Below are 18 crystals that contain scandium with their density, mean nearest-neighbour distance and band gap. All values are calculated, with LDA in VASP.

| crystal | density (g/cm³) | mean nearest-neighbour distance (Å) | band gap (eV) |
|---|---|---|---|
| ScAl2 (cubic Laves) | 3.161 | 2.790 | 0.0 |
| RbScCuN2 (P-4m2) | 4.185 | 2.237 | 0.0 |
| Sc4AlN5 (C2/m) | 4.416 | 2.154 | 0.0 |
| ScZnAlO4 (Imma) | 4.622 | 1.941 | 3.5 |
| Sc4Al2CuAg (P4/mmm) | 4.641 | 2.848 | 0.0 |
| La2ScFeS6 (P4/mmm) | 4.797 | 2.445 | 0.0 |
| Y2Sc5N7 (R-3m) | 5.044 | 2.261 | 0.0 |
| ScZn (Fd-3m) | 5.352 | 2.812 | 0.0 |
| KScSn2O6 (Amm2) | 5.359 | 2.078 | 1.5 |
| Li2ScTa (Pmm2) | 5.595 | 2.705 | 0.0 |
| ScGa2InO6 (P-3m1) | 5.976 | 1.962 | 2.3 |
| LaScN2 (P4/mmm) | 5.999 | 2.445 | 0.0 |
| LaScO3 (Pnma) | 6.025 | 2.129 | 3.9 |
| Ba2ScNbO6 (P4/mmm) | 6.210 | 2.157 | 0.4 |
| Sc3In2N5 (R-3m) | 6.296 | 2.237 | 1.1 |
| ScNbPb2O6 (P4/mmm) | 8.238 | 2.129 | 1.2 |
| La2ScTa (Pmm2) | 8.570 | 3.113 | 0.0 |
| ScZrNi3Ru3 (P-4m2) | 9.589 | 2.624 | 0.0 |

The mean nearest-neighbour distance ranges from 1.941 Å for ScZnAlO4 to 3.113 Å for La2ScTa. In most pairs of crystals, the one with the larger band gap has the smaller mean nearest-neighbour distance. The tendency does not hold for Sc3In2N5 and Sc4AlN5. The band gap of Sc3In2N5 is larger (1.1 eV against 0.0 eV), but its mean nearest-neighbour distance (2.237 Å) is larger than that of Sc4AlN5 (2.154 Å).